The following table gives calculated work function and density of states near the Fermi level for 11 films with (100) faces. The calculations used PBE as implemented in CP2K 2026.2. Before these calculations, the structures had been relaxed using PBEsol.

```
crystal,crystal structure,film,work function (eV),DOS within 0.2 eV of the Fermi level (states/eV per atom)
LaRu2As2(100),I4/mmm,4.2 Å,3.6,0.9
BaIn4(100),I4/mmm,7.4 Å,3.9,0.7
NbAl2Ni(100),I-4m2,7.5 Å,4.1,0.9
Al4CuRu(100),I422,8.9 Å,4.4,0.6
ZrHfAl6(100),I4mm,9.9 Å,4.4,0.4
CoNi2Si6(100),I4/mmm,3.8 Å,4.6,0.4
CoSbS(100),Pmn2_1,8.9 Å,4.7,0.7
CuSe2(100),Pnnm,12.5 Å,5.0,0.5
Ti2GaSeS2(100),C2,14.1 Å,5.2,0.5
NbS2(100),rutile,9.0 Å,5.5,0.9
RhO2(100),rutile,6.7 Å,6.4,0.9
```

Of all entries, the largest work function belongs to RhO2(100) (6.4 eV) and the smallest work function to LaRu2As2(100) (3.6 eV). No consistent trend connects the work function with the density of states near the Fermi level in this table.